## Static permittivity and formation energy for a set of crystals of four elements

Calculated values of the static permittivity and formation energy follow for 16 crystals of four elements. The method is PBEsol, and the program is VASP 6.6.1.

| crystal | static relative permittivity | formation energy (eV/atom) |
|---|---|---|
| CuSeCN (R3m) | 6 | 0.29 |
| CuTeCN (R3m) | 6 | 0.38 |
| CsAlMo2O8 (P-3m1) | 6 | −2.36 |
| Mg2AlAgSe4 (I-42m) | 8 | −0.90 |
| K4Li4Se3S (I4mm) | 8 | −1.23 |
| AlCdNO (Pmc2_1) | 10 | −1.35 |
| Y2ScCu3O6 (C2/m) | 12 | −2.43 |
| YAlAsP (R3m) | 12 | −0.65 |
| SnBN2Cl (I-4m2) | 17 | −0.30 |
| Lu2TaNbO8 (P2) | 18 | −3.28 |
| Sr2TaGaO6 (I4/m) | 27 | −2.89 |
| Sr2ZrHfO6 (P4/mcc) | 42 | −3.46 |
| Y2ScInN4 (R3m) | 53 | −1.40 |
| La2MgTiO6 (R-3) | 55 | −3.39 |
| KNaNb2O6 (R3m) | 62 | −2.62 |
| Sr2TaBiO6 (R-3) | 122 | −2.63 |

Crystals with a higher formation energy mostly have a lower static permittivity. An exception: SnBN2Cl, with a higher formation energy than CsAlMo2O8 (−0.30 eV/atom against −2.36 eV/atom), has a static permittivity of 17, which is higher than the 6 of CsAlMo2O8. Another counterexample: the formation energy is higher for Sr2TaBiO6 (−2.63 eV/atom) than for Sr2ZrHfO6 (−3.46 eV/atom), whereas the static permittivity is higher for Sr2TaBiO6 (122) than for Sr2ZrHfO6 (42).